Table of minimum direct gaps for crystals that contain phosphorus

Calculated values of minimum direct gaps are tabulated for 7 crystals that contain phosphorus. The method is PBE+D4 and the program CP2K. The crystal structures had previously been relaxed with PBE+D3(BJ). Unlike the other columns, the mean atomic mass comes directly from the formula.

```
crystal	mean atomic mass (u)	minimum direct gap (eV)
InSbPN (P3m1)	70.4	0.29
Si2AsP (Cm)	40.5	0.78
Al2PN (P-6m2)	24.7	0.69
AlB3P4 (Imm2)	22.9	0.90
AlB5P6 (P-6m2)	22.2	0.61
P2O3 (Pccn)	22.0	1.95
B4PN3 (Pmm2)	14.5	1.25
```

Where the mean atomic mass is higher, the minimum direct gap is mostly smaller. Compare Si2AsP with AlB5P6: the mean atomic mass is 40.5 u and 22.2 u respectively, so Si2AsP has the higher mean atomic mass, yet its minimum direct gap is larger (0.78 eV against 0.61 eV). AlB5P6 and P2O3 have nearly the same mean atomic mass (22.2 u and 22.0 u) but clearly different minimum direct gaps (0.61 eV and 1.95 eV).